# A table of transverse speed of sound, Young's modulus and volume per atom for crystals of two elements

For 13 crystals of two elements, the transverse speed of sound, Young's modulus and volume per atom were calculated with PBE, using CP2K 2026.2. The results are gathered in the table below.

| crystal | structure | transverse speed of sound (km/s) | Young's modulus (GPa) | volume per atom (Å³) |
|---|---|---|---|---|
| TlI | CsCl type | 0.989 | 17.84 | 39.920 |
| Li3Ag | I4/mmm | 1.814 | 27.31 | 17.043 |
| Sr5Pb3 | I4/mmm | 1.520 | 32.46 | 38.876 |
| HgS | zinc blende | 1.472 | 42.11 | 27.057 |
| InSb | zinc blende | 1.901 | 49.04 | 36.798 |
| ZrHg3 | Cu3Au type | 1.415 | 70.86 | 22.102 |
| ZrAl3 | Cu3Au type | 3.975 | 161.76 | 17.331 |
| Mn3Sb | Cu3Au type | 3.280 | 233.70 | 13.951 |
| CoSi | P2_13 | 4.170 | 293.03 | 10.848 |
| TaP | I4_1md | 3.285 | 300.93 | 15.825 |
| TaW2 | I4/mmm | 2.574 | 315.43 | 16.623 |
| Rh3Ru | Cu3Au type | 3.760 | 423.30 | 14.125 |
| RhRu | P4/mmm | 3.869 | 447.47 | 14.051 |

If we compare the volume per atom with the transverse speed of sound, we see a general tendency for a larger volume per atom to come with a lower transverse speed of sound. We should not read too much into this tendency. For ZrAl3 the volume per atom is 17.331 Å³ and for Mn3Sb it is 13.951 Å³, so ZrAl3 has the larger volume per atom. Its transverse speed of sound, however, is higher, at 3.975 km/s against 3.280 km/s. Among the crystals in the table, CoSi has the highest transverse speed of sound (4.170 km/s), and TlI has the lowest transverse speed of sound (0.989 km/s).